Worked example: ionisation energy, electron affinity and minimum direct gap for films with (110) faces

We consider 10 films with (110) faces. For each of them, ionisation energy, electron affinity and minimum direct gap were calculated with PBE, using GPAW. The crystal structures were relaxed beforehand with r2SCAN.

\begin{tabular}{lrrrrr}
\hline
crystal & crystal structure & film & ionisation energy (eV) & electron affinity (eV) & minimum direct gap (eV) \\
\hline
K2SiF6(110) & Fm-3m & 8.6 Å & 8.2 & 1.475 & 6.8 \\
BN(110) & zinc blende & 3.8 Å & 6.1 & 5.607 & 0.7 \\
GaN(110) & zinc blende & 8.0 Å & 5.7 & 4.100 & 1.7 \\
AlN(110) & zinc blende & 15.5 Å & 5.6 & 2.777 & 2.9 \\
CdO(110) & zinc blende & 9.0 Å & 5.6 & 5.083 & 0.5 \\
ZnSiP2(110) & I-42d & 9.5 Å & 5.6 & 4.575 & 1.1 \\
SnPbO3(110) & Cmcm & 12.4 Å & 5.3 & 3.584 & 1.7 \\
AlSb(110) & zinc blende & 10.9 Å & 4.7 & 4.064 & 1.2 \\
CdSiBi2(110) & I-42d & 11.5 Å & 4.1 & 3.941 & 0.4 \\
ScN(110) & zinc blende & 5.1 Å & 3.4 & 2.320 & 1.5 \\
\hline
\end{tabular}

For BN(110) the electron affinity is 5.607 eV, the largest value in the table. For K2SiF6(110) it is 1.475 eV, the smallest value. The minimum direct gap and the electron affinity are roughly opposed here. A larger minimum direct gap generally comes with a smaller electron affinity. An exception to the trend: ZnSiP2(110) has a larger minimum direct gap than CdSiBi2(110) (1.1 eV against 0.4 eV), but a larger electron affinity (4.575 eV against 3.941 eV).